With MACE-MPA-0+D3(BJ) in MACE, the maximum zone-centre phonon frequency without LO shift, Young's modulus, bulk modulus and density were calculated for 14 crystals that contain tellurium. The table collects the results.

| crystal | max. phonon at Γ, no LO shift (cm⁻¹) | Young's modulus (GPa) | bulk modulus (GPa) | density (g/cm³) |
|---|---|---|---|---|
| K2LaLuTe4 (C2/m) | 143.84 | 41.14 | 27 | 5.305 |
| Bi2Sb2Te3S3 (C2/m) | 240.78 | 37.46 | 30 | 6.417 |
| ScSb3Te4Se2 (R3m) | 228.42 | 44.37 | 33 | 6.181 |
| Ga8Te3Se3S2 (P3m1) | 296.46 | 47.64 | 33 | 4.977 |
| Sb2Te2Se (Pm) | 182.76 | 42.78 | 33 | 6.445 |
| LiAlCd2Te4 (I-42m) | 335.49 | 31.46 | 34 | 5.004 |
| BiSb3Te3Se3 (R3m) | 185.55 | 44.25 | 34 | 6.755 |
| BiSbTeSe2 (C2/m) | 190.32 | 41.39 | 35 | 7.028 |
| GeSnBi4Te8 (Cm) | 170.77 | 43.59 | 40 | 7.451 |
| Mg2ZnTe2S (P3m1) | 357.23 | 31.04 | 42 | 3.893 |
| MgZnCd2Te4 (P3m1) | 263.83 | 34.48 | 42 | 5.183 |
| MgZn3CdTe5 (R3m) | 269.77 | 42.37 | 47 | 5.238 |
| La4Te3N2 (Pnnm) | 434.96 | 57.14 | 49 | 6.112 |
| Al2TeO6 (P-42_1m) | 805.50 | 252.16 | 197 | 5.064 |

As a tendency, maximum zone-centre phonon frequency without LO shift drops as density grows. Entries with a higher density generally show a lower maximum zone-centre phonon frequency without LO shift. Not every pair follows this. BiSbTeSe2 has a higher density than K2LaLuTe4, 7.028 g/cm³ against 5.305 g/cm³, yet its maximum zone-centre phonon frequency without LO shift is higher: 190.32 cm⁻¹ against 143.84 cm⁻¹.

A close match in density does not mean a close match in maximum zone-centre phonon frequency without LO shift. Ga8Te3Se3S2 has 4.977 g/cm³ and Al2TeO6 5.064 g/cm³, yet the maximum zone-centre phonon frequency without LO shift is 296.46 cm⁻¹ for the one and 805.50 cm⁻¹ for the other. At the top end of the maximum zone-centre phonon frequency without LO shift range stands Al2TeO6 with 805.50 cm⁻¹. The bottom end is K2LaLuTe4 with 143.84 cm⁻¹.